**Computed surface energy and mean nearest-neighbour distance across films with (110) faces**

For 14 films with (110) faces I computed the surface energy and mean nearest-neighbour distance with PET-MAD-S 1.6 in UPET, and the results are collected in the table below.

| crystal | crystal structure | film | surface energy (J/m²) | mean nearest-neighbour distance (Å) |
|---|---|---|---|---|
| PtSnTe4(110) | Imma | 8.5 Å | 0.312 | 2.70 |
| ZnTe(110) | zinc blende | 10.9 Å | 0.359 | 2.61 |
| Li(110) | bcc | 12.1 Å | 0.490 | 2.97 |
| GaSb(110) | zinc blende | 10.8 Å | 0.569 | 2.64 |
| SiO2(110) | C222_1 | 4.4 Å | 0.655 | 1.62 |
| LaVN2F2(110) | Imma | 8.0 Å | 0.694 | 1.88 |
| LaMgHg2(110) | Heusler | 10.5 Å | 0.759 | 3.14 |
| Y2Sc2InN5(110) | I4/mmm | 9.5 Å | 1.076 | 2.25 |
| WP2(110) | C2/m | 5.8 Å | 1.424 | 2.37 |
| HfCd(110) | P4/nmm | 4.3 Å | 1.485 | 2.97 |
| Ta2VC3(110) | I4/mmm | 6.6 Å | 1.611 | 2.10 |
| HfTi3(110) | Pmmm | 7.3 Å | 2.011 | 2.80 |
| TiNbRu2(110) | Heusler | 8.8 Å | 2.372 | 2.62 |
| ScN(110) | rock salt | 8.0 Å | 3.139 | 2.15 |

The surface energy does not follow the mean nearest-neighbour distance in any clear way in this set. The surface energy is highest for ScN(110), at 3.139 J/m², and lowest for PtSnTe4(110), at 0.312 J/m². Despite a very similar mean nearest-neighbour distance, 2.61 Å and 2.62 Å, the surface energy of ZnTe(110) (0.359 J/m²) is clearly different from that of TiNbRu2(110) (2.372 J/m²).